### A table of shear modulus, lattice parameter a and transverse speed of sound for crystals with the rock-salt structure

We calculated the shear modulus, lattice parameter a and transverse speed of sound of 8 crystals with the rock-salt structure with PW91, using SIESTA, and collect the results here.

| crystal | shear modulus (GPa) | a (Å) | transverse speed of sound (km/s) |
|---|---|---|---|
| CdSe | 30.0 | 5.738 | 2.11 |
| MgSe | 43.1 | 5.539 | 3.27 |
| KF | 17.9 | 5.404 | 2.71 |
| LaN | 71.4 | 5.326 | 3.26 |
| CdO | 52.9 | 4.771 | 2.60 |
| ZrN | 149.9 | 4.606 | 4.62 |
| HfN | 157.4 | 4.547 | 3.41 |
| TiN | 188.1 | 4.257 | 5.94 |

The transverse speed of sound spans from 2.11 km/s for CdSe to 5.94 km/s for TiN. There is a tendency for the shear modulus and the transverse speed of sound to rise together, so a higher shear modulus usually comes with a higher transverse speed of sound.

The trend does not hold for CdSe and KF. With 30.0 GPa against 17.9 GPa, CdSe has the higher shear modulus, and still its transverse speed of sound, at 2.11 km/s, is lower than that of KF, at 2.71 km/s. Averaged over the 4 crystals that contain nitrogen, the transverse speed of sound is 4.31 km/s. For the rest of the table it is 2.67 km/s. Along TiN 5.94 km/s, ZrN 4.62 km/s, HfN 3.41 km/s, where one element moves down its group and the rest stays the same, the transverse speed of sound goes down at every step.